# Computed densities for crystals that contain zirconium

The table lists the densities of 17 crystals that contain zirconium, calculated with PBE in VASP. The mean atomic mass follows from the chemical formula alone. Measured volumes are usually slightly smaller than those from PBE. The densities calculated here are thus slightly too low.

| crystal | mean atomic mass (u) | density (g/cm³) |
|---|---|---|
| Zr4Hf3Si (Pmm2) | 116 | 8.9 |
| ZrHfCoP (P-1) | 90 | 9.1 |
| ZrTi2Zn2Sn2 (Fmmm) | 79 | 7.0 |
| ZrHfN2 (P3m1) | 74 | 10.4 |
| ZrRuPb2O6 (Pmm2) | 70 | 8.4 |
| Zr2HfAl3Ni3 (Amm2) | 69 | 7.1 |
| Zr3Mn8Al (P3m1) | 62 | 7.5 |
| Zr4Al2CN (P-3m1) | 56 | 5.4 |
| ZrNbSnS6 (P3m1) | 55 | 4.3 |
| ZrS2 (fluorite) | 52 | 4.2 |
| Zr2AgSbO6 (P4/mmm) | 51 | 6.0 |
| ScZr2TaO8 (I-4) | 45 | 6.5 |
| ZrTiS4 (Pc) | 45 | 3.9 |
| ZrTi3Si4 (Pm) | 43 | 4.6 |
| ZrO2 (Pbca) | 41 | 5.0 |
| ZrSi5Ge2C4 (Pmm2) | 35 | 4.0 |
| ZrTi4N5 (R-3m) | 35 | 5.8 |

Of all entries, ZrHfN2 has the highest density (10.4 g/cm³) and ZrTiS4 the lowest density (3.9 g/cm³). Crystals with a higher density tend to have a higher mean atomic mass. The tendency does not hold for ZrTi4N5 and ZrS2. Although ZrTi4N5 has a higher density, 5.8 g/cm³ against 4.2 g/cm³, its mean atomic mass of 35 u is lower than the 52 u of ZrS2. The atoms of ZrS2 are heavier on average, yet it is the less dense of the two. Its atoms take up more room, with a volume per atom of 20.46 Å³ against 10.10 Å³ for ZrTi4N5. Density is mean atomic mass divided by volume per atom. The larger volume therefore accounts for the difference. ScZr2TaO8 and ZrNbSnS6 also depart from the tendency. Although ScZr2TaO8 has the higher density of the two (6.5 g/cm³ against 4.3 g/cm³), its mean atomic mass of 45 u is lower than the 55 u found for ZrNbSnS6. ZrNbSnS6 is less dense than ScZr2TaO8 although its atoms are heavier. Density equals mean atomic mass over volume per atom. The volume per atom of ZrNbSnS6 is 21.46 Å³, compared with 11.35 Å³ for ScZr2TaO8. This larger volume explains the lower density. For the 4 crystals that contain hafnium, the mean density is 8.9 g/cm³, against 5.6 g/cm³ for the rest.